Crystals of space group C2/m that contain hydrogen: band gaps

For 8 crystals of space group C2/m that contain hydrogen, the band gaps were calculated with r2SCAN, using VASP 6.6.1. The results are gathered in the table below. The crystal structures were relaxed beforehand with PBE, a different method from the one used for these values. The column with the mean atomic mass is not calculated. Its values follow from the formula of each crystal.

```
crystal        band gap (eV)  mean atomic mass (u)
FeH4Cl2O2              0.000                  18.1
V2H                    0.000                  34.3
Cr2PbAs2H2O10          1.662                  36.6
Ni2PbAs2H2O10          0.706                  37.4
Co2PbAs2H2O10          1.159                  37.5
Ru2PbAs2H2O10          0.642                  42.4
ZrHfH4                 0.000                  45.6
Ta2H                   0.000                 121.0
```

The 4 crystals that contain lead have a mean band gap of 1.042 eV, while the others average 0.000 eV. For these crystals the mean atomic mass does not follow the band gap in any clear way.